Calculated formation energy and mean nearest-neighbour distance of crystals of space group R3m

For 18 crystals of space group R3m we ran PBEsol calculations in Quantum ESPRESSO 7.5. The table shows the resulting formation energy and mean nearest-neighbour distance. The mean atomic mass column is not computed by the method. It is fixed by the formula of each crystal.

| crystal | formation energy (eV/atom) | mean atomic mass (u) | mean nearest-neighbour distance (Å) |
|---|---|---|---|
| Hg5Te3Se2 | -0.14 | 154 | 2.7228 |
| In5Sb2As3 | -0.12 | 104 | 2.6707 |
| Zr2HfTiSe8 | -1.01 | 87 | 2.6326 |
| GaIn4SbAs4 | -0.18 | 95 | 2.6003 |
| In4As3P | -0.19 | 89 | 2.6001 |
| GaIn3As4 | -0.21 | 89 | 2.5654 |
| Al3In2Sb2As3 | -0.21 | 78 | 2.5472 |
| VTl3Se3S | -0.51 | 117 | 2.5122 |
| Al4SbAs3 | -0.33 | 57 | 2.4807 |
| GaBSb2 | 0.29 | 81 | 2.3719 |
| In2TeC | 0.50 | 92 | 2.3591 |
| VCoNiSi3 | -0.49 | 42 | 2.3102 |
| Al2Ga3P4N | -0.40 | 40 | 2.2211 |
| ZrHfN2 | -1.58 | 74 | 2.1050 |
| AlGaIn2N4 | -0.44 | 48 | 1.9874 |
| W2Si3C5 | 0.12 | 51 | 1.9234 |
| InAsO3 | -1.38 | 48 | 1.8678 |
| InBN2 | 0.02 | 38 | 1.6993 |

If you compare pairs of crystals, the one with the higher mean atomic mass mostly also has the larger mean nearest-neighbour distance. Compare VTl3Se3S with Zr2HfTiSe8: VTl3Se3S has a higher mean atomic mass (117 u versus 87 u), and still its mean nearest-neighbour distance of 2.5122 Å is smaller than the 2.6326 Å of Zr2HfTiSe8. In2TeC is also an exception when compared with Al3In2Sb2As3. Its mean atomic mass is higher, 92 u compared with 78 u, while its mean nearest-neighbour distance is smaller, 2.3591 Å compared with 2.5472 Å. The mean nearest-neighbour distance ranges from 1.6993 Å for InBN2 up to 2.7228 Å for Hg5Te3Se2.